Using r2SCAN+D3(BJ) as implemented in VASP 6.6.1, we computed the layer spacing, minimum direct gap and mean nearest-neighbour distance of 11 sheets that contain molybdenum, and the table shows them side by side.

```
crystal        form  layer spacing (Å)  minimum direct gap (eV)  mean nearest-neighbour distance (Å)
W3MoS8     2 layers             6.2155                    1.837                               2.4035
WMo2Se3S3  2 layers             6.4152                    1.438                               2.4380
MoTe4Br    2 layers             6.6563                    1.165                               2.7557
WMoSeS3    3 layers             6.3101                    0.901                               2.4217
Mo3TeSe5   2 layers             6.6621                    1.253                               2.5461
MoS2       5 layers             6.1830                    1.765                               2.4008
WMo3Se7S   2 layers             6.4997                    1.500                               2.4944
WMo3Se4S4  2 layers             6.3424                    1.130                               2.4438
MoSeS      5 layers             6.3499                    1.047                               2.4457
WMo2Se6    2 layers             6.5328                    1.533                               2.5265
W3MoSeS7   2 layers             6.2756                    1.583                               2.4129
```

Crystals with a larger layer spacing tend to have a larger mean nearest-neighbour distance as well. WMo2Se3S3 and WMo3Se4S4 do not fit the pattern. The layer spacing of WMo2Se3S3, 6.4152 Å, is larger than that of WMo3Se4S4, 6.3424 Å, but its mean nearest-neighbour distance is smaller: 2.4380 Å versus 2.4438 Å.